Young's modulus and Debye temperature for a set of crystals that contain aluminium

The Young's modulus and Debye temperature of 11 crystals that contain aluminium are listed below. They were computed with VASP, using PBE.

| crystal | structure | Young's modulus (GPa) | elastic Debye temperature (K) |
|---|---|---|---|
| Al4Sb3As | P-43m | 78 | 301.1 |
| Al2In2SbAs2P | Pmm2 | 78 | 288.1 |
| Al4SbAs2P | Pmm2 | 96 | 376.4 |
| AlGaCu2O4 | P-3m1 | 178 | 528.2 |
| VAlFe2 | Heusler | 343 | 657.9 |
| YAlN2 | R-3m | 227 | 602.7 |
| Sc2AlN3 | I4/mmm | 374 | 914.2 |
| K2NaAlP2 | Ibam | 41 | 318.9 |
| InAlN2 | R-3m | 305 | 647.3 |
| AlGaIn2As3P | Pmm2 | 84 | 297.8 |
| AlAgRhRu | F-43m | 159 | 339.3 |

Most crystals with a higher Young's modulus also have a higher Debye temperature. The rule is not strict. AlGaIn2As3P does not fit the pattern when set beside K2NaAlP2. Its Young's modulus is higher (84 GPa against 41 GPa). Its Debye temperature is lower (297.8 K against 318.9 K).